Calculated band gap and ionisation energy for films that contain aluminium

Calculated band gap and ionisation energy of 10 films that contain aluminium are collected in the table. All values were obtained with PBEsol+D3 in SIESTA. Structural relaxation had been carried out with PBEsol before the present calculations.

```
crystal             crystal structure    film  band gap (eV)  ionisation energy (eV)
AlGaInSb3(100)                   Imm2   4.4 Å            1.0                     4.8
Al4GaP5(11-20)                    R3m   3.9 Å            2.1                     5.8
Al3Ga2Sb4As(11-20)                R3m   8.6 Å            0.7                     4.7
AlB2N3(100)                     I-4m2   6.8 Å            1.4                     5.4
NaLiAl2Se4(100)                C222_1   9.1 Å            1.2                     4.7
LiAlS2(11-20)                    P3m1   5.6 Å            2.9                     6.2
AlGaAg2As2I2(100)                  C2  15.3 Å            0.6                     4.8
Al2O3(11-20)                     R-3c   7.2 Å            3.2                     7.0
LiAlO2(001)                  P4_12_12   4.7 Å            3.5                     6.2
AlInO3(11-20)                     R3c   5.2 Å            1.7                     6.5
```

A larger band gap is, in most cases, accompanied by a higher ionisation energy. Compared with AlGaAg2As2I2(100), NaLiAl2Se4(100) has a larger band gap (1.2 eV against 0.6 eV) but a lower ionisation energy (4.7 eV against 4.8 eV), contrary to the trend. LiAlO2(001) has the largest band gap in the table, and AlGaAg2As2I2(100) has the smallest band gap.